## Elemental crystals: volume per atom, maximum atomic spin moment and density

The table lists 6 elemental crystals. For each, it gives the volume per atom, maximum atomic spin moment and density. All values were calculated with LDA in VASP 6.6.1.

| crystal | structure | volume per atom (Å³) | max. spin moment of an atom (μB) | density (g/cm³) |
|---|---|---|---|---|
| Co | P6_3/mmc | 10.0 | 1.533 | 9.76 |
| Co | I4/mmm | 10.2 | 1.619 | 9.60 |
| Co | Cmcm | 10.4 | 1.310 | 9.40 |
| Co | Fd-3m | 10.5 | 1.648 | 9.33 |
| Gd | hcp | 29.3 | 6.888 | 8.92 |
| Sm | hcp | 30.4 | 5.624 | 8.20 |

Among these crystals, Co (P6_3/mmc) has the highest density. Sm has the lowest one. Sort the crystals by density. Then sort them by volume per atom. The second order is the exact reverse of the first. LDA usually gives volumes slightly smaller than measured. So its densities come out slightly too high.